Comparing crystals of space group Imm2 by volume per atom, density, lattice parameter b and band gap

The following table holds results for 9 crystals of space group Imm2, namely their volume per atom, density, lattice parameter b and band gap. These were computed with SCAN+rVV10 in VASP.

```
crystal,volume per atom (Å³),density (g/cm³),b (Å),band gap (eV)
Al2GaN3,10.66,4.3,9.34,3.806
Al2GaP3,20.27,3.0,11.57,1.853
Al2GaAs3,22.68,4.3,12.01,1.669
ZnCd2SeS2,24.01,5.0,12.17,1.499
MgCd2SeS2,25.16,4.3,12.40,2.013
Cd2HgSeS2,26.22,6.0,12.59,0.542
Al2GaSb3,28.99,4.7,13.03,0.889
ZnCd2Te3,32.08,5.8,13.48,1.105
Cd2HgTe3,34.20,6.5,13.78,0.313
```

Without exception, each crystal holds the same place in the order by volume per atom as in the order by lattice parameter b.